## Density and lattice parameter c across crystals of space group P6_422 that contain silicon

This page lists the density and lattice parameter c of 6 crystals of space group P6_422 that contain silicon. I calculated all values with PBEsol in the unnamed plane-wave code.

| crystal | density (g/cm³) | c (Å) |
|---|---|---|
| HfSi2 | 8.2 | 6.807 |
| SiO2 | 2.4 | 5.559 |
| VSi2 | 4.8 | 6.315 |
| CrSi2 | 5.2 | 6.315 |
| NbSi2 | 5.7 | 6.569 |
| TaSi2 | 9.2 | 6.552 |

I see a general tendency for a larger lattice parameter c to go with a higher density. One exception is HfSi2: its lattice parameter c is larger than that of TaSi2 (6.807 Å against 6.552 Å), yet its density is lower (8.2 g/cm³ against 9.2 g/cm³).